# Mean nearest-neighbour distance, density and formation energy in a set of crystals that contain selenium

For 10 crystals that contain selenium, the mean nearest-neighbour distance, density and formation energy were calculated with LDA using VASP. The results are collected in the following table.

| crystal | mean nearest-neighbour distance (Å) | density (g/cm³) | formation energy (eV/atom) |
|---|---|---|---|
| Si2SeS3 (P-3m1) | 2.323 | 3.48 | -0.6319 |
| Li2SeO (P6_3mc) | 2.102 | 3.63 | -1.1666 |
| AlSe (rock salt) | 2.685 | 4.54 | -0.4962 |
| Mg2Sn3SeS4 (Imm2) | 2.684 | 4.71 | -0.8580 |
| Mg3BeHg3Se7 (R3m) | 2.498 | 5.79 | -0.6667 |
| RbHg2AsSe (I-4m2) | 2.730 | 6.58 | -0.2948 |
| CuSe2 (Pa-3) | 2.407 | 6.84 | -0.1133 |
| ZnHgSe2 (P3m1) | 2.476 | 7.10 | -0.3881 |
| Bi2Sb2Te2Se3S (R3m) | 2.839 | 7.12 | -0.2380 |
| HgSe (wurtzite) | 2.633 | 8.23 | -0.1829 |

In general, the formation energy is higher where the density is higher. The trend does not hold for all pairs. The density of Mg2Sn3SeS4 is higher than that of Si2SeS3 (4.71 g/cm³ against 3.48 g/cm³), but its formation energy is lower (-0.8580 eV/atom against -0.6319 eV/atom). The crystals CuSe2 and Li2SeO mark the two ends of the range in formation energy, with -0.1133 eV/atom and -1.1666 eV/atom, respectively.